**Minimum direct gaps calculated for crystals of three elements**

We calculated the minimum direct gaps of 10 crystals of three elements with HSE06@PBE in GPAW. The table gives the values. The geometries came from an earlier relaxation with PBEsol. The mean atomic mass was derived from the formula of each crystal rather than calculated.

```
crystal       structure  minimum direct gap (eV)  mean atomic mass (u)
LiZnSb     half-Heusler                      1.6                  64.7
AlGaS3               Cm                      2.3                  38.6
PbIF             P4/nmm                      2.6                 117.7
SnTeO4             Pnma                      2.8                  51.7
Ba2Hf7S16           R-3                      2.9                  81.5
Na4SnO4             P-1                      3.8                  30.5
Na2PdF6           Fm-3m                      4.3                  29.6
Rb3NbO8           I-42m                      5.3                  39.8
CsMgBr3        P6_3/mmc                      5.4                  79.4
BaCO3               R3m                      6.6                  39.5
```

In this set, the minimum direct gap was largest for BaCO3, with 6.6 eV, and smallest for LiZnSb, with 1.6 eV. In this table, the minimum direct gap and the mean atomic mass showed no clear relation. With a minimum direct gap of 5.3 eV for Rb3NbO8 and 5.4 eV for CsMgBr3, the two crystals were close in minimum direct gap, yet their mean atomic mass came out clearly apart, at 39.8 u and 79.4 u. Averaged over the 4 crystals that contain oxygen, the minimum direct gap was 4.6 eV. For the other crystals, the mean was 3.2 eV.